## Calculated Poisson's ratio and formation energy of crystals of space group P-3m1

Here we collect calculated values of the Poisson's ratio and formation energy for 10 crystals of space group P-3m1. Every value comes from PBE+D3(BJ) calculations run in VASP.

| crystal | Poisson's ratio | formation energy (eV/atom) |
|---|---|---|
| ZrTiS4 | 0.198 | -1.50 |
| ZrHf3Se8 | 0.205 | -1.34 |
| ZrTiSe4 | 0.209 | -1.21 |
| NbSeS | 0.225 | -1.00 |
| SnPb3I8 | 0.283 | -0.91 |
| HfTiTe4 | 0.209 | -0.75 |
| PtSn2S6 | 0.236 | -0.50 |
| BiSe | 0.276 | -0.33 |
| ReSeS | 0.266 | -0.26 |
| BiTe | 0.248 | -0.20 |

The Poisson's ratio ranges from 0.198 for ZrTiS4 up to 0.283 for SnPb3I8. The formation energy and the Poisson's ratio tend to rise together: a higher formation energy mostly goes with a higher Poisson's ratio.

Compare BiTe with SnPb3I8. The formation energy is -0.20 eV/atom for BiTe and -0.91 eV/atom for SnPb3I8, so BiTe has the higher formation energy, but its Poisson's ratio is lower: 0.248 against 0.283. Averaged over the 3 crystals that contain zirconium, the Poisson's ratio is 0.204. For the remaining crystals it is 0.249.